# Calculated electron affinity and minimum direct gap of films with (010) faces that contain oxygen

For each of 17 films with (010) faces that contain oxygen, the table gives the electron affinity and minimum direct gap as calculated with PBEsol in VASP 6.6.1.

```
crystal         crystal structure                   film  electron affinity (eV)  minimum direct gap (eV)
TiSiO4(010)                  Cmmm                  9.5 Å                    6.83                     0.56
HfSnO4(010)                  Cmmm                 13.6 Å                    5.60                     1.87
Zn2CdO3(010)                 Imm2                 15.0 Å                    5.55                     0.57
TiO2(010)                    Pbca                  9.2 Å                    5.32                     2.60
Ge2N2O(010)                    Cc                  8.1 Å                    4.79                     1.83
NaNO2(010)                   Imm2                  8.1 Å                    4.43                     1.81
TaGaO4(010)                  P2/c                 11.2 Å                    4.41                     3.14
Ge2PNO(010)                    Cc                  6.2 Å                    4.38                     1.30
ZrHfO4(010)                    Pc                 15.7 Å                    3.59                     3.72
Pb3C3S2O7(010)                  –  8 Å, S at the surface                    3.42                     2.22
KLaC2O6(010)                 C2/m                  7.6 Å                    2.98                     3.64
Ca2SnO4(010)                 Pbam                 14.5 Å                    2.41                     2.76
NbNO(010)                  P2_1/c                  5.0 Å                    2.29                     0.95
Y2HfGeO7(010)                  Cm                 13.9 Å                    2.00                     3.74
LiBeBO3(010)                  P-1                 11.9 Å                    1.50                     4.76
NaHO(010)                  P2_1/m                  8.4 Å                    1.50                     2.75
KClO3(010)                 P2_1/m                  5.6 Å                    1.35                     5.65
```

Extremes of minimum direct gap: maximum 5.65 eV (KClO3(010)), minimum 0.56 eV (TiSiO4(010)). The table shows a broad inverse relation between minimum direct gap and electron affinity: a larger minimum direct gap usually accompanies a smaller electron affinity. An exception is TiO2(010): its minimum direct gap is larger than that of NbNO(010) (2.60 eV against 0.95 eV), yet its electron affinity is larger (5.32 eV against 2.29 eV). The 4 crystals that contain nitrogen have a mean minimum direct gap of 1.47 eV, the remaining ones 2.92 eV.